Table of gap between filled and empty levels, outward shift of the neighbours and maximum shift of a host atom for point defects in crystals that contain selenium

Below are the gap between filled and empty levels, outward shift of the neighbours and maximum shift of a host atom for 12 point defects in crystals that contain selenium. All values come from PBEsol calculations that I ran in VASP.

```
crystal,crystal structure,defect,gap between filled and empty levels (eV),mean outward shift of neighbours (Å),max. shift of a host atom (Å)
Mg2HgTe2Se,I-4m2,"Hg-on-Mg antisite, +2.4% biaxial strain in the (001) plane, cell of 30 atoms",0.62,0.068,0.09
Cd2SeS,P3m1,"S-on-Cd antisite (next to 4 S), cell of 32 atoms",0.60,-0.026,0.09
SnPb4TeSe4,R3m,"Te-on-Se antisite (site 3 of 4), cell of 30 atoms",0.08,0.101,0.10
Ge3Sn2Te2Se3,Cm,"Sn-on-Ge antisite (site 1 of 3), cell of 30 atoms",0.16,0.093,0.12
Pb2TeSe,R-3m,"Pb vacancy, cell of 27 atoms",0.00,0.040,0.12
Zn3Cd3SeS5,P3m1,"Zn-on-Cd antisite (site 3 of 3), cell of 36 atoms",0.55,-0.162,0.17
Zn2InCuSe4,I-42m,"In vacancy, cell of 31 atoms",0.00,-0.200,0.20
Pb4TeSe2S,Pmm2,"Se vacancy (site 2 of 2), cell of 31 atoms",0.00,-0.094,0.22
ReSeS,F-43m,"Re vacancy, cell of 23 atoms",0.00,-0.030,0.26
ZnCd3Se4,P-43m,"Se vacancy, cell of 31 atoms",1.36,-0.304,0.66
VAlSe4,I-4,"Se vacancy, cell of 29 atoms",0.39,-0.313,0.70
In2Se3,P6_1,"Se vacancy (site 1 of 3), cell of 29 atoms",1.03,-0.157,0.74
```

Averaged over the 5 crystals that contain tellurium, the maximum shift of a host atom is 0.13 Å, against 0.40 Å for the rest. Maximum shift of a host atom and outward shift of the neighbours broadly move in opposite directions. Most crystals with a larger maximum shift of a host atom have a smaller outward shift of the neighbours.

I find that the Sn-on-Ge antisite in Ge3Sn2Te2Se3 and the S-on-Cd antisite in Cd2SeS break the tendency. The Sn-on-Ge antisite in Ge3Sn2Te2Se3 has the larger maximum shift of a host atom (0.12 Å to 0.09 Å), while its outward shift of the neighbours, 0.093 Å, is larger than that of the S-on-Cd antisite in Cd2SeS, -0.026 Å. The Re vacancy in ReSeS and the Zn-on-Cd antisite in Zn3Cd3SeS5 are a second exception: the Re vacancy in ReSeS has the larger maximum shift of a host atom (0.26 Å against 0.17 Å), yet its outward shift of the neighbours of -0.030 Å is larger than the -0.162 Å of the Zn-on-Cd antisite in Zn3Cd3SeS5.